Table of minimum direct gaps for crystals of space group Pm

The table listed the minimum direct gaps of 9 crystals of space group Pm, calculated with PBE in CP2K. Before these calculations, all structures had been relaxed using PBEsol. The mean atomic mass came from the formula alone and needed no calculation.

```
crystal,mean atomic mass (u),minimum direct gap (eV)
La2LuYO6,63.8,4.120
La2LuScO6,59.4,3.651
CdSiH2O4,25.8,2.614
Ta3VO10,53.8,1.574
CdGeH2O4,31.4,1.484
TaVO5,44.6,1.319
CdSnH2O4,37.1,1.086
Si5Ge,35.5,0.882
V3Al3N8,24.7,0.683
```

The table showed a tendency for crystals of larger minimum direct gap to have a higher mean atomic mass. Not every crystal followed this tendency. CdSiH2O4, with a minimum direct gap of 2.614 eV, had a larger minimum direct gap than TaVO5 (1.319 eV), yet its mean atomic mass of 25.8 u was lower than the 44.6 u of TaVO5. The tendency did not hold for CdGeH2O4 and CdSnH2O4 either. Of the two, CdGeH2O4 had the larger minimum direct gap (1.484 eV, against 1.086 eV for CdSnH2O4), and yet the mean atomic mass of CdGeH2O4, 31.4 u, was lower than the 37.1 u of CdSnH2O4.